# Longitudinal speed of sound and minimum optical phonon frequency of crystals of space group I4/mmm

Listed below are longitudinal speed of sound and minimum optical phonon frequency of 15 crystals of space group I4/mmm. All values were calculated with PET-OMat-S using UPET 0.3.1.

```
crystal,longitudinal speed of sound (km/s),min. optical phonon at Γ (cm⁻¹)
Hg5Te4S,2.604,-55
BaMnBiP,2.732,31
ZrPd7As2,4.416,63
AlCuPt2,4.518,88
TaAl2Ag,4.619,52
Co2NiPt,4.795,150
CoCu2,5.106,146
Nb7Ru,5.220,120
NiIr2Si6,5.325,91
Co4Pd,5.384,107
FeCo4Ni4,5.769,164
V3Cu2,5.788,135
AlMo2,5.995,173
W2MoSi6,7.062,109
HfTi2CN2,7.642,179
```

The highest minimum optical phonon frequency is that of HfTi2CN2, at 179 cm⁻¹, and the lowest is that of Hg5Te4S, at -55 cm⁻¹. Broadly, longitudinal speed of sound rises with minimum optical phonon frequency. The tendency fails for Co2NiPt and Co4Pd: minimum optical phonon frequency 150 cm⁻¹ against 107 cm⁻¹, longitudinal speed of sound 4.795 km/s against 5.384 km/s. The crystal with the higher minimum optical phonon frequency, Co2NiPt, has the lower longitudinal speed of sound. Longitudinal speed of sound values of 5.106 km/s for CoCu2 and 7.062 km/s for W2MoSi6 give another exception: the longitudinal speed of sound of CoCu2 is lower, although its minimum optical phonon frequency is higher (146 cm⁻¹ against 109 cm⁻¹).

A negative frequency in the table stands for an imaginary mode, which means the structure is unstable as given.